The table below lists the calculated effective hole mass, lattice parameter a and minimum direct gap of 10 crystals with the cubic perovskite structure, obtained with TPSS in VASP.

```json
[
  {"crystal": "YBO3", "hole mass (mₑ)": 0.704, "a (Å)": 3.4676, "minimum direct gap (eV)": 3.686},
  {"crystal": "YAlO3", "hole mass (mₑ)": 0.736, "a (Å)": 3.6934, "minimum direct gap (eV)": 3.547},
  {"crystal": "KPbF3", "hole mass (mₑ)": 0.351, "a (Å)": 4.8254, "minimum direct gap (eV)": 3.231},
  {"crystal": "HfSnO3", "hole mass (mₑ)": 0.385, "a (Å)": 4.1178, "minimum direct gap (eV)": 1.756},
  {"crystal": "PbTiO3", "hole mass (mₑ)": 0.426, "a (Å)": 3.9398, "minimum direct gap (eV)": 1.645},
  {"crystal": "LuYO3", "hole mass (mₑ)": 0.731, "a (Å)": 4.1365, "minimum direct gap (eV)": 1.045},
  {"crystal": "RbGeI3", "hole mass (mₑ)": 0.059, "a (Å)": 5.9139, "minimum direct gap (eV)": 0.612},
  {"crystal": "KGeI3", "hole mass (mₑ)": 0.054, "a (Å)": 5.8902, "minimum direct gap (eV)": 0.563},
  {"crystal": "NaGeI3", "hole mass (mₑ)": 0.044, "a (Å)": 5.8445, "minimum direct gap (eV)": 0.468},
  {"crystal": "TlGeI3", "hole mass (mₑ)": 0.042, "a (Å)": 5.8333, "minimum direct gap (eV)": 0.457}
]
```

There is a general trend for the minimum direct gap to be smaller where the lattice parameter a is larger. Still, there are departures from the trend, such as RbGeI3 and TlGeI3. Here RbGeI3 has the larger lattice parameter a, at 5.9139 Å against 5.8333 Å, while its minimum direct gap is larger, at 0.612 eV against 0.457 eV. For the series NaGeI3 5.8445 Å, KGeI3 5.8902 Å, RbGeI3 5.9139 Å, where only one element changes down a group, the lattice parameter a goes up at every step.